For 7 crystals of three elements, the birefringence, volume per atom and density were calculated with PBE using Quantum ESPRESSO, and the results are collected in the following table. The column for the mean atomic mass requires no calculation, as its values are determined by the chemical formula alone.

```
crystal  structure  birefringence, extraordinary less ordinary index  volume per atom (Å³)  mean atomic mass (u)  density (g/cm³)
CsLi3F4      Pm-3m                                             0.000                  17.2                    29            2.777
KBrO3          R3m                                            -0.143                  18.6                    33            2.986
YAlN2        P-4m2                                             0.077                  14.2                    36            4.196
Al4As3P      P-43m                                             0.000                  22.8                    45            3.311
NaTaO3      P4/mbm                                             0.004                  12.3                    50            6.820
K2HfCl6      Fm-3m                                             0.000                  29.8                    52            2.907
K3NaTe2      P-4m2                                            -0.003                  42.9                    66            2.554
```

Of the crystals listed, YAlN2 has the highest birefringence (0.077), while the lowest birefringence belongs to KBrO3 (-0.143). In these crystals, a higher density generally goes along with a higher birefringence. A counterexample is provided by KBrO3, whose density of 2.986 g/cm³ is higher than the 2.777 g/cm³ of CsLi3F4, while its birefringence of -0.143 is lower than that of CsLi3F4, which is 0.000.